Using the unnamed code, I obtained the gap between filled and empty levels, defect formation energy, maximum shift of a host atom and outward shift of the neighbours of 14 point defects in crystals that contain cadmium at the PBEsol level. These calculated values are listed in the table.

| crystal | crystal structure | defect | gap between filled and empty levels (eV) | defect formation energy (eV) | max. shift of a host atom (Å) | mean outward shift of neighbours (Å) |
|---|---|---|---|---|---|---|
| MnCdTe2 | Cm | Te vacancy (next to 3 Cd and 1 Mn), cell of 31 atoms | 0.53 | 2.39 | 0.96 | −0.4 |
| ZnCdTe2 | Cm | Te vacancy (site 4 of 4), cell of 31 atoms | 1.33 | 2.55 | 0.93 | −0.1 |
| Cd5HgS6 | P3m1 | S vacancy (site 2 of 6), cell of 35 atoms | 0.83 | 2.76 | 0.68 | −0.4 |
| Mg5Cd2O7 | C2/m | O vacancy (site 3 of 4), cell of 41 atoms | 1.63 | 5.26 | 0.68 | 0.0 |
| Cd3Hg2S5 | R3m | S-on-Hg antisite (site 2 of 2), cell of 30 atoms | 0.51 | 2.19 | 0.52 | 0.0 |
| CdS | zinc blende | S vacancy, cell of 31 atoms | 1.80 | 2.83 | 0.42 | −0.4 |
| Cd2SnO4 | Pbam | Sn vacancy, cell of 27 atoms | 0.00 | 11.04 | 0.32 | 0.2 |
| Cd4PbS5 | C2/m | S vacancy (next to 4 Cd and 2 Pb), cell of 29 atoms | 0.17 | 2.44 | 0.31 | −0.1 |
| Mg2ZnCdO4 | P3m1 | Zn vacancy, cell of 31 atoms | 0.00 | 5.81 | 0.23 | 0.2 |
| Zn2CdHg2Te5 | Imm2 | Zn vacancy (site 1 of 2), cell of 29 atoms | 0.00 | 2.08 | 0.23 | −0.2 |
| MgCd5S6 | P3m1 | Cd vacancy (site 5 of 5), cell of 47 atoms | 0.00 | 4.20 | 0.22 | −0.1 |
| Ti2ZnCdO6 | R3 | Zn vacancy, cell of 39 atoms | 0.00 | 5.66 | 0.16 | 0.1 |
| Cd5Te2SeS2 | R3m | Se-on-Te antisite (site 1 of 2), cell of 30 atoms | 0.00 | −0.51 | 0.14 | −0.1 |
| Cd2SeS | P4/mmm | Se-on-S antisite, cell of 32 atoms | 0.00 | 0.11 | 0.06 | 0.1 |

The maximum shift of a host atom ranges from 0.06 Å for the Se-on-S antisite in Cd2SeS to 0.96 Å for the Te vacancy in MnCdTe2. Crystals with a larger maximum shift of a host atom tend to have a larger gap between filled and empty levels as well, although the trend is not strict. The trend breaks down for the Te vacancy in MnCdTe2 relative to the S vacancy in CdS. Its maximum shift of a host atom is larger, at 0.96 Å against 0.42 Å, but its gap between filled and empty levels is smaller, at 0.53 eV against 1.80 eV.